All values in the table below are results of calculations with PBEsol in Quantum ESPRESSO 7.5. They give the substitution energy and gap between filled and empty levels of 18 point defects in crystals that contain fluorine.

```
crystal    crystal structure                      defect  substitution energy (eV)  gap between filled and empty levels (eV)
BeF2                  P6_222  Au-doped, cell of 27 atoms                     8.283                                      0.75
BaLiF3      cubic perovskite  Zn-doped, cell of 40 atoms                     5.863                                      0.00
NaF                rock salt  Ag-doped, cell of 32 atoms                     3.804                                      3.15
LiF                rock salt  Ag-doped, cell of 32 atoms                     5.559                                      3.97
CsCdF3      cubic perovskite  Mg-doped, cell of 35 atoms                    -3.958                                      3.47
SrF2                fluorite   O-doped, cell of 24 atoms                     4.580                                      0.00
KMgF3       cubic perovskite  Ga-doped, cell of 40 atoms                     5.359                                      0.23
LiHF2                   R-3m   S-doped, cell of 32 atoms                     6.421                                      0.00
BaInBO3F2              P-62c  Si-doped, cell of 48 atoms                     1.406                                      0.00
NiF2                P4_2/mnm  Au-doped, cell of 24 atoms                     3.401                                      0.00
InF3                    R-3c  Pb-doped, cell of 32 atoms                     2.478                                      0.15
RbVF3       cubic perovskite  Sn-doped, cell of 40 atoms                     1.750                                      1.00
NaHF2                 I4/mcm  Ca-doped, cell of 32 atoms                     0.595                                      0.00
Li4NF                 I4_1/a   C-doped, cell of 48 atoms                     4.138                                      0.22
Al2GaF9                 Cmmm   S-doped, cell of 24 atoms                     6.868                                      0.39
Li2ZnCdF6                 R3  Na-doped, cell of 40 atoms                     0.665                                      3.77
SrSnF4                  R-3m   S-doped, cell of 24 atoms                     4.683                                      0.00
AgHF2                   R-3m  Pb-doped, cell of 32 atoms                    -1.129                                      0.00
```

A relation between the gap between filled and empty levels and the substitution energy is not apparent from these data. The substitution energy ranges from -3.958 eV for Mg-doped CsCdF3 to 8.283 eV for Au-doped BeF2.